**Calculated band gaps for crystals that contain tellurium**

This brief covers 12 crystals that contain tellurium. The band gaps in the table come from my PBE0@PBE calculations in GPAW. Before these calculations, all structures were relaxed with PBE. Unlike the other columns, the mean atomic mass follows from the formula alone.

| crystal | structure | mean atomic mass (u) | band gap (eV) |
|---|---|---|---|
| KLaMgTeO6 | F-43m | 42.59 | 4.8 |
| Na2TeO4 | Fddd | 33.94 | 4.8 |
| Rb2TeBr6 | Fm-3m | 86.44 | 3.4 |
| KNaTe | Pnma | 63.23 | 3.3 |
| Mg3ZnTe4 | P-43m | 81.09 | 3.3 |
| TeO3 | R-3c | 43.90 | 3.1 |
| W2TeO9 | Cmmm | 53.27 | 2.9 |
| Zn2TeSe | P-4m2 | 84.33 | 2.5 |
| Zn8Te3Se3S2 | Pm | 75.43 | 2.0 |
| Zn5HgTe6 | P3m1 | 107.76 | 1.8 |
| Cs2Te3 | Cmc2_1 | 129.72 | 1.6 |
| Cd5HgTe6 | P3m1 | 127.35 | 1.5 |

As a rule, the band gap is smaller where the mean atomic mass is higher, with some exceptions. I note an exception in Rb2TeBr6 and W2TeO9. The mean atomic mass is 86.44 u for Rb2TeBr6 and 53.27 u for W2TeO9, and the band gap is 3.4 eV and 2.9 eV, so the band gap of Rb2TeBr6 is larger. For the 4 entries that contain oxygen, the mean band gap comes to 3.9 eV. For the others it is 2.4 eV.